Computed shear modulus and lattice parameter c for a set of crystals of space group P-3c1

We calculated the shear modulus and lattice parameter c of 8 crystals of space group P-3c1 at the MACE-MPA-0 level with MACE 0.3.16. The values are listed in the table below.

```json
[
  {"crystal": "CaSc2Si2O8", "shear modulus (GPa)": 27.45, "c (Å)": 15.6277},
  {"crystal": "Mg4Ta2Se9", "shear modulus (GPa)": 15.36, "c (Å)": 18.1614},
  {"crystal": "BaSc2Si2O8", "shear modulus (GPa)": 24.87, "c (Å)": 16.5867},
  {"crystal": "Mg4Ta2S9", "shear modulus (GPa)": 15.99, "c (Å)": 17.4546},
  {"crystal": "Sc2CdSi2O8", "shear modulus (GPa)": 22.79, "c (Å)": 15.1752},
  {"crystal": "CaIn2Si2O8", "shear modulus (GPa)": 26.32, "c (Å)": 15.6511},
  {"crystal": "MgSc2Si2O8", "shear modulus (GPa)": 27.68, "c (Å)": 14.6795},
  {"crystal": "CaGa2Si2O8", "shear modulus (GPa)": 40.51, "c (Å)": 15.2290}
]
```

There is a general tendency for the lattice parameter c to decrease as the shear modulus increases. A comparison of CaSc2Si2O8 and Sc2CdSi2O8 runs against this tendency. CaSc2Si2O8 has the higher shear modulus of the two (27.45 GPa against 22.79 GPa), while its lattice parameter c (15.6277 Å) is larger than that of Sc2CdSi2O8 (15.1752 Å). The 3 crystals that contain calcium have a mean shear modulus of 31.43 GPa, compared with 21.34 GPa for the remainder. CaGa2Si2O8 shows the highest shear modulus of all entries, 40.51 GPa. At the other end of the range lies Mg4Ta2Se9, with 15.36 GPa.